## The formation energy, shear modulus and longitudinal speed of sound of crystals of two elements

For 10 crystals of two elements we compute the formation energy, shear modulus and longitudinal speed of sound with SevenNet-l3i5, using SevenNet 0.13.0, and collect the results in the table below. Unlike the other columns, the mean atomic mass requires no calculation, since the formula determines it.

| crystal | structure | formation energy (eV/atom) | mean atomic mass (u) | shear modulus (GPa) | longitudinal speed of sound (km/s) |
|---|---|---|---|---|---|
| SiSn | P3m1 | 0.170 | 73 | 21.9 | 4.4 |
| MnCu3 | Cu3Au type | 0.097 | 61 | 40.0 | 4.8 |
| Hf2Ag | Cmmm | 0.073 | 155 | 22.5 | 3.3 |
| Ni2Pd | Immm | 0.026 | 75 | 56.3 | 5.1 |
| Si7Ge3 | Cm | 0.002 | 41 | 43.1 | 6.6 |
| SiGe5 | P2/m | 0.000 | 65 | 31.8 | 4.9 |
| Cr3Rh5 | Amm2 | -0.143 | 84 | 62.2 | 5.5 |
| InAs | wurtzite | -0.239 | 95 | 21.4 | 3.8 |
| Ta2As3 | C2/m | -0.452 | 117 | 43.0 | 4.0 |
| AlN | rock salt | -1.279 | 20 | 176.1 | 11.1 |

Among these crystals, AlN has the highest shear modulus, 176.1 GPa, and InAs the lowest, 21.4 GPa. As a rule, though not without exception, the crystals with the higher shear modulus also show the higher longitudinal speed of sound. Compare Ta2As3 with SiGe5. The shear modulus of Ta2As3 is higher (43.0 GPa against 31.8 GPa), while its longitudinal speed of sound is lower (4.0 km/s against 4.9 km/s).